The table lists the volume per atom and density of 7 crystals that contain tungsten, which we calculate with PBE in VASP. The column for the mean atomic mass follows from each formula and needs no calculation.

<table>
<tr><th>crystal</th><th>structure</th><th>volume per atom (Å³)</th><th>density (g/cm³)</th><th>mean atomic mass (u)</th></tr>
<tr><td>W3Mo</td><td>P2/m</td><td>16.08</td><td>16.718</td><td>162</td></tr>
<tr><td>CoPtW2P2</td><td>Pmn2_1</td><td>13.53</td><td>13.983</td><td>114</td></tr>
<tr><td>CoWSi</td><td>Amm2</td><td>12.36</td><td>12.125</td><td>90</td></tr>
<tr><td>Ti2CoCu3W2</td><td>I4mm</td><td>13.98</td><td>10.584</td><td>89</td></tr>
<tr><td>W4Si7Ge</td><td>Pm</td><td>13.90</td><td>10.004</td><td>84</td></tr>
<tr><td>Zr3Hf3WN7</td><td>I4mm</td><td>11.65</td><td>11.109</td><td>78</td></tr>
<tr><td>ScCuW2O8</td><td>P2</td><td>11.75</td><td>7.117</td><td>50</td></tr>
</table>

The largest value of the density belongs to W3Mo (16.718 g/cm³) and the smallest to ScCuW2O8 (7.117 g/cm³). The mean atomic mass and the density tend to move together: where the mean atomic mass is higher, the density is usually higher too. A case that does not fit is the comparison of Ti2CoCu3W2 (mean atomic mass 89 u, density 10.584 g/cm³) with Zr3Hf3WN7 (mean atomic mass 78 u, density 11.109 g/cm³), where the higher mean atomic mass is accompanied by a lower density. The lower density of Ti2CoCu3W2 compared with Zr3Hf3WN7 comes from the room its atoms take up. Its volume per atom is 13.98 Å³, that of Zr3Hf3WN7 is 11.65 Å³, and this difference more than offsets the heavier atoms of Ti2CoCu3W2.